Calculated effective electron mass and volume per atom of crystals that contain lanthanum

The table lists 8 crystals that contain lanthanum with their effective electron mass and volume per atom. All values were calculated with RPBE in SIESTA.

| crystal | electron mass (mₑ) | volume per atom (Å³) |
|---|---|---|
| LaGa2BiO6 (R32) | 0.418 | 12.6 |
| LaSc2BiO6 (R32) | 0.505 | 13.9 |
| CsLaNF (R3m) | 0.681 | 24.2 |
| La2InBiO6 (P-6m2) | 0.704 | 17.8 |
| KLaHf2O6 (Amm2) | 0.863 | 14.5 |
| LaYSc2O6 (R3) | 1.671 | 15.1 |
| LaLuCl2O2 (Imma) | 2.634 | 19.4 |
| Cs2LaTlCl6 (Fm-3m) | 4.956 | 41.6 |

The table shows a trend. When the effective electron mass is larger, the volume per atom is mostly larger too. CsLaNF and LaYSc2O6 are a counterexample. With 1.671 mₑ against 0.681 mₑ, LaYSc2O6 has the larger effective electron mass. But its volume per atom is smaller: 15.1 Å³, against 24.2 Å³ for CsLaNF.